**Calculated density and mean nearest-neighbour distance of crystals of space group Pm-3m**

Set: 7 crystals of space group Pm-3m. Quantities: density and mean nearest-neighbour distance. Source: MACE-MPA-0 calculations in MACE.

| crystal | density (g/cm³) | mean nearest-neighbour distance (Å) |
|---|---|---|
| Fe9Co7 | 8.13 | 2.4751 |
| La3AlN | 5.87 | 2.7391 |
| AlIn3N4 | 7.40 | 2.2889 |
| Sr4Te3S | 4.46 | 3.2902 |
| Zn8Ag7Au | 9.52 | 2.7506 |
| Ti3VN4 | 5.62 | 2.0992 |
| CeIr3B | 15.57 | 2.3092 |

Top of the range in mean nearest-neighbour distance: Sr4Te3S, 3.2902 Å. Bottom: Ti3VN4, 2.0992 Å. No clear trend links the density to the mean nearest-neighbour distance here. AlIn3N4 and CeIr3B nearly match in mean nearest-neighbour distance (2.2889 Å, 2.3092 Å). In density they are well apart (7.40 g/cm³, 15.57 g/cm³).